The following table gives 8 crystals that contain titanium together with their band gaps, as obtained from HSEsol calculations run in VASP 6.6.1. Keep in mind that a different method, PBE, was used to relax the crystal structures before these calculations were done. The mean atomic mass was not obtained from the calculations but simply worked out from each formula.

\begin{tabular}{lrrr}
\hline
crystal & structure & mean atomic mass (u) & band gap (eV) \\
\hline
HfTiPb2O6 & Pmm2 & 73.7 & 3.38 \\
TiSn3S8 & R-3m & 55.0 & 1.28 \\
TiPtGe & half-Heusler & 105.2 & 1.58 \\
BaTiO3 & cubic perovskite & 46.6 & 3.04 \\
TiWO5 & Cc & 44.5 & 3.30 \\
ZrTiSn2O6 & R3m & 47.3 & 3.26 \\
TiTl2F6 & P-3m1 & 63.4 & 5.32 \\
Sc2TiGeO7 & Cmc2\_1 & 29.3 & 4.72 \\
\hline
\end{tabular}

The band gap is largest for TiTl2F6 (5.32 eV) and smallest for TiSn3S8 (1.28 eV). In this table the band gap and the mean atomic mass show no clear relation to each other.